Calculated change in volume per atom and distance to the site's neighbours of point defects in crystals that contain caesium

This table holds calculated change in volume per atom and distance to the site's neighbours for 9 point defects in crystals that contain caesium. The calculations were done in CP2K 2026.2 at the PBE level.

| crystal | crystal structure | defect | change in volume (%) | mean distance to neighbours (Å) |
|---|---|---|---|---|
| CsCaYTe3 | Cmcm | Bi-doped, cell of 36 atoms | 0.6 | 3.245 |
| Cs2AgBiCl6 | Fm-3m | Si-doped, cell of 40 atoms | -2.4 | 2.306 |
| CsPb2Br5 | I4/mcm | K-doped, cell of 32 atoms | -2.0 | 3.764 |
| Cs4PdPtC4 | P-3m1 | 8.33% Ba | -2.1 | 3.772 |
| CsBi2 | cubic Laves | Pb-doped, cell of 24 atoms | 0.4 | 3.490 |
| Cs3Y3N2 | P-62m | O-doped, cell of 24 atoms | -1.8 | 2.298 |
| CsK3Cl4 | C2/m | Rb-doped, cell of 32 atoms | -1.2 | 3.341 |
| CsAlO2 | Fd-3m | Cl-doped, cell of 32 atoms | 6.6 | 2.399 |
| CsIn2Ag2As3 | P-4m2 | 25% Sn, −0.75% biaxial strain in the (001) plane | 1.6 | 3.064 |

The largest distance to the site's neighbours in the table belongs to Cs4PdPtC4 with 8.33% Ba, at 3.772 Å. The smallest belongs to O-doped Cs3Y3N2, at 2.298 Å. We see no clear connection between the change in volume per atom and the distance to the site's neighbours of these crystals.